### Summary of work function and mean nearest-neighbour distance for films that contain lead

This memo collects calculated work function and mean nearest-neighbour distance for 15 films that contain lead. The calculations were run with PBE in the unnamed code.

\begin{tabular}{lrrrr}
\hline
crystal & crystal structure & film & work function (eV) & mean nearest-neighbour distance (Å) \\
\hline
PbBi(110) & P4/mmm & 5.0 Å & 3.5 & 3.24 \\
AuPtSn4Pb4(010) & – & 12 Å, Pb at the surface & 3.6 & 2.85 \\
Y5Mn5Al3Pb2(100) & – & 10 Å, Pb at the surface & 3.6 & 2.65 \\
Mn3Fe3Ge8Pb4(100) & – & 9 Å, Pb at the surface & 3.8 & 2.53 \\
ZnPb(110) & CsCl type & 15.5 Å & 4.0 & 3.12 \\
Al3Au4Pb(100) & – & 13 Å, Pb at the surface & 4.0 & 2.64 \\
Si3Sn2Pb3(11-20) & P3m1 & 4.4 Å & 4.0 & 2.64 \\
SnPb2Te2Se(10-10) & P-3m1 & 3.9 Å & 4.0 & 2.94 \\
Cu2Au2Sn3Pb(010) & – & 11 Å, Pb at the surface & 4.1 & 2.68 \\
Mn4Al2PbSb(100) & – & 10 Å, Pb at the surface & 4.1 & 2.58 \\
SiGe2Pb(11-20) & P3m1 & 8.5 Å & 4.2 & 2.52 \\
TaPbS2(11-20) & P6\_3/mmc & 5.1 Å & 4.2 & 2.54 \\
BaAu2PbO4(010) & C2/m & 5.7 Å & 4.6 & 2.08 \\
Si3PbC4(11-20) & P3m1 & 4.9 Å & 4.7 & 1.83 \\
ZnCu2PbS4(100) & I-4 & 11.1 Å & 5.0 & 2.29 \\
\hline
\end{tabular}

In most cases, a larger work function goes together with a smaller mean nearest-neighbour distance. One exception: Cu2Au2Sn3Pb(010) has a larger work function than Mn3Fe3Ge8Pb4(100) (4.1 eV against 3.8 eV), while the mean nearest-neighbour distance of Cu2Au2Sn3Pb(010) is larger (2.68 Å against 2.53 Å). Another exception is ZnPb(110) compared with Y5Mn5Al3Pb2(100). The work function of ZnPb(110) is larger, at 4.0 eV versus 3.6 eV, but its mean nearest-neighbour distance (3.12 Å) is larger than that of Y5Mn5Al3Pb2(100) (2.65 Å). Of the crystals in the table, ZnCu2PbS4(100) has the largest work function, at 5.0 eV, and PbBi(110) has the smallest, at 3.5 eV.